## Net spin moment per atom and mean nearest-neighbour distance of films that contain gadolinium from calculation

Calculated net spin moment per atom and mean nearest-neighbour distance of 10 films that contain gadolinium are collected in the table. All values were obtained with r2SCAN in the unnamed code.

```
crystal        crystal structure                    film  net moment per atom (μB)  mean nearest-neighbour distance (Å)
GdPt3(111)            Cu3Au type                   9.4 Å                      1.78                                2.855
LaGdPt6(111)                   –  9 Å, La at the surface                      0.89                                2.845
GdScPt6(111)                   –  9 Å, Sc at the surface                      0.88                                2.813
GdZrPt6(111)                   –  9 Å, Zr at the surface                      0.89                                2.798
GdYGe2(010)                 Amm2                   4.3 Å                      2.11                                2.732
LaGdO3(11-20)                  –  7 Å, La at the surface                      1.40                                2.279
Gd2O3(11-20)                   –  7 Å, Gd at the surface                      2.80                                2.203
GdScO3(11-20)                  –  7 Å, Sc at the surface                      1.40                                2.061
GdNbO4(101)               I4_1/a                   9.4 Å                      1.17                                1.936
GdGaO3(11-20)                  –  7 Å, Ga at the surface                      1.40                                1.917
```

The mean nearest-neighbour distance and the net spin moment per atom show no clear relation in this set. Although their mean nearest-neighbour distance is almost equal, at 2.855 Å for GdPt3(111) and 2.845 Å for LaGdPt6(111), the two differ clearly in net spin moment per atom: 1.78 μB against 0.89 μB. The mean nearest-neighbour distance is largest for GdPt3(111) (2.855 Å) and smallest for GdGaO3(11-20) (1.917 Å).